**Results for crystals that contain copper: birefringence and Poisson's ratio**

We calculated the birefringence and Poisson's ratio of 6 crystals that contain copper with r2SCAN, using the unnamed code, and collect the results here.

| crystal | structure | birefringence, extraordinary less ordinary index | Poisson's ratio |
|---|---|---|---|
| Cu4Br3Cl | P-43m | 0.00 | 0.40 |
| Cu4BrCl3 | P-43m | 0.00 | 0.41 |
| YCuO2 | R-3m | −0.16 | 0.37 |
| CuScO2 | P6_3/mmc | −0.19 | 0.35 |
| GaCuO2 | R-3m | −0.31 | 0.33 |
| AlCuO2 | P6_3/mmc | −0.36 | 0.30 |

There is a tendency for the birefringence and the Poisson's ratio to rise together, so a higher birefringence usually comes with a higher Poisson's ratio.